This memo covers 13 crystals of space group Fd-3m that contain oxygen. For each one the table gives lattice parameter a and shear modulus, as calculated with MACE-MPA-0 in MACE 0.3.16.

```json
[
  {"crystal": "TiO2", "a (Å)": 8.420, "shear modulus (GPa)": 12},
  {"crystal": "MgNiO2", "a (Å)": 8.523, "shear modulus (GPa)": 105},
  {"crystal": "In3O4", "a (Å)": 9.414, "shear modulus (GPa)": 33},
  {"crystal": "Lu2Si2O7", "a (Å)": 9.548, "shear modulus (GPa)": 120},
  {"crystal": "Lu2Ge2O7", "a (Å)": 9.891, "shear modulus (GPa)": 115},
  {"crystal": "Si2Bi2O7", "a (Å)": 9.943, "shear modulus (GPa)": 86},
  {"crystal": "CsSe2O6", "a (Å)": 9.999, "shear modulus (GPa)": 67},
  {"crystal": "Lu2Sn2O7", "a (Å)": 10.333, "shear modulus (GPa)": 107},
  {"crystal": "Sn2As2O7", "a (Å)": 10.361, "shear modulus (GPa)": 73},
  {"crystal": "Cd2Sb2O7", "a (Å)": 10.424, "shear modulus (GPa)": 80},
  {"crystal": "Lu2Zr2O7", "a (Å)": 10.455, "shear modulus (GPa)": 87},
  {"crystal": "KTe2O6", "a (Å)": 10.501, "shear modulus (GPa)": 49},
  {"crystal": "NaTa2O6", "a (Å)": 10.638, "shear modulus (GPa)": 56}
]
```

Knowing the lattice parameter a of a crystal here tells you little about its shear modulus.